## A survey of crystals that contain copper by calculated Young's modulus and density

Calculations with PBE in Quantum ESPRESSO supply the Young's modulus and density of the 15 crystals that contain copper gathered in the following table.

| crystal | structure | Young's modulus (GPa) | density (g/cm³) |
|---|---|---|---|
| AlInCu2S4 | P-3m1 | 51 | 3.91 |
| CuAu | P4/mmm | 102 | 14.46 |
| Y2ZnCu | Heusler | 83 | 5.80 |
| ZrCu2Au | Heusler | 115 | 11.05 |
| Al2CuRh | P4/mmm | 171 | 6.80 |
| GaInCu2O4 | P-3m1 | 113 | 6.11 |
| AlInCu2O4 | C2/m | 143 | 5.68 |
| AlInCu2Se4 | P-3m1 | 36 | 4.88 |
| CuPt3 | Cu3Au type | 207 | 18.27 |
| Cu3Pd | Cu3Au type | 133 | 9.62 |
| TaCuO3 | R-3c | 170 | 8.60 |
| YScCu2 | Heusler | 83 | 5.65 |
| CuI | zinc blende | 40 | 5.65 |
| NaCuCl2 | P4/mmm | 37 | 3.35 |
| CuPd3 | Cu3Au type | 142 | 10.91 |

A higher density is, for the most part, accompanied by a higher Young's modulus. Against this tendency, CuAu has a higher density than Al2CuRh (14.46 g/cm³ against 6.80 g/cm³) but a lower Young's modulus (102 GPa against 171 GPa).

Another counterexample involves ZrCu2Au and AlInCu2O4. The density of ZrCu2Au is higher, at 11.05 g/cm³ against 5.68 g/cm³ for AlInCu2O4, whereas its Young's modulus, 115 GPa, is lower than that of AlInCu2O4, 143 GPa. Although AlInCu2O4 and CuI are almost alike in density, at 5.68 g/cm³ and 5.65 g/cm³, their Young's moduli of 143 GPa and 40 GPa are clearly apart.